With PBEsol in the unnamed code, we calculate the shortest interatomic distances of 8 crystals of two elements and list them below. The mean atomic mass does not come from the calculations. It follows from the formula.

| crystal | shortest distance (Å) | mean atomic mass (u) |
|---|---|---|
| LaBi (rock salt) | 3.278 | 173.94 |
| TlBr (Cmcm) | 3.092 | 142.14 |
| Ta2C (P-3m1) | 2.178 | 124.64 |
| ScPt (CsCl type) | 2.824 | 120.02 |
| SnS (zinc blende) | 2.776 | 75.38 |
| OsO2 (rutile) | 1.945 | 74.08 |
| TiAl (P4/mmm) | 2.796 | 37.42 |
| TiH2 (P4/nmm) | 1.887 | 16.63 |

LaBi has the largest shortest interatomic distance in the table, 3.278 Å, and TiH2 has the smallest shortest interatomic distance, 1.887 Å. Crystals with a higher mean atomic mass mostly have a larger shortest interatomic distance as well. Compare Ta2C and TiAl. The mean atomic mass of Ta2C is higher, 124.64 u against 37.42 u, but its shortest interatomic distance is smaller: 2.178 Å against 2.796 Å.